### Point defects in crystals that contain molybdenum: distance to the site's neighbours and change in volume per atom

Below you will find 14 point defects in crystals that contain molybdenum, together with their distance to the site's neighbours and change in volume per atom. These numbers were calculated using UPET 0.3.1 and PET-OMat-S.

```
crystal	crystal structure	defect	mean distance to neighbours (Å)	change in volume (%)
GaMoAs	I4mm	20% Pb	3.1389	10.700
WMo2	CdI2 type	16.7% Zr	2.7960	1.500
Mo	bcc	3.12% Pb	2.8405	1.364
W2MoSi6	C222	12.5% Nb	2.6520	0.633
RuMo	WC type	Nb-doped, cell of 36 atoms	2.7905	0.549
W5Mo	Cmmm	5% Ta	2.7731	0.437
Sr2ZnMoO6	I4/m	W-doped, cell of 40 atoms	1.9496	0.434
IrMo3	Pm-3n	25% Pt	2.8002	0.256
VMoN2	P3m1	12.5% Fe	2.1290	0.179
Mo4SiGe7	Pm	7.14% Al	2.6376	-0.251
Mo5Si3	I4/mcm	5% V	2.5059	-0.649
MoSi2	P6_222	11.1% V	2.5968	-0.707
Al5CuMo2	P4/mmm	25% V	2.6918	-0.763
MoB2	P6/mmm	Cr-doped, cell of 24 atoms	2.3748	-1.329
```

The change in volume per atom ranges from -1.329 % for Cr-doped MoB2 up to 10.700 % for GaMoAs with 20% Pb. There is a tendency here: the larger the distance to the site's neighbours, the larger the change in volume per atom. It does not hold for every pair. Compared with W-doped Sr2ZnMoO6, Al5CuMo2 with 25% V has the larger distance to the site's neighbours (2.6918 Å against 1.9496 Å), yet its change in volume per atom of -0.763 % is smaller than the 0.434 % of W-doped Sr2ZnMoO6.